Electron affinity, ionisation energy and minimum direct gap across films that contain indium

Below, 8 films that contain indium are compared by their electron affinity, ionisation energy and minimum direct gap. Every entry is a calculated result, obtained with LDA in CP2K. Before these calculations, all structures were relaxed with r2SCAN.

```
crystal	crystal structure	film	electron affinity (eV)	ionisation energy (eV)	minimum direct gap (eV)
YSc2InN4(100)	I4/mmm	4.6 Å	2.71	3.9	1.17
Ga2In3P5(100)	C2	18.0 Å	3.71	4.7	1.04
In5Sb2As3(100)	I-4m2	4.4 Å	3.99	4.9	0.88
AlGaInAs3(10-10)	P6_3mc	10.6 Å	4.16	4.9	0.77
Al2GaInSbAs3(010)	Cm	10.4 Å	4.30	5.1	0.96
InBP2(11-20)	P3m1	3.6 Å	4.61	5.4	0.84
Al2In2BP5(010)	Cm	5.8 Å	5.12	5.5	0.39
GaInF6(11-20)	R-3	7.8 Å	6.77	10.0	3.25
```

The minimum direct gap ranges from 0.39 eV for Al2In2BP5(010) to 3.25 eV for GaInF6(11-20). In this table, the minimum direct gap and the electron affinity show no clear relation.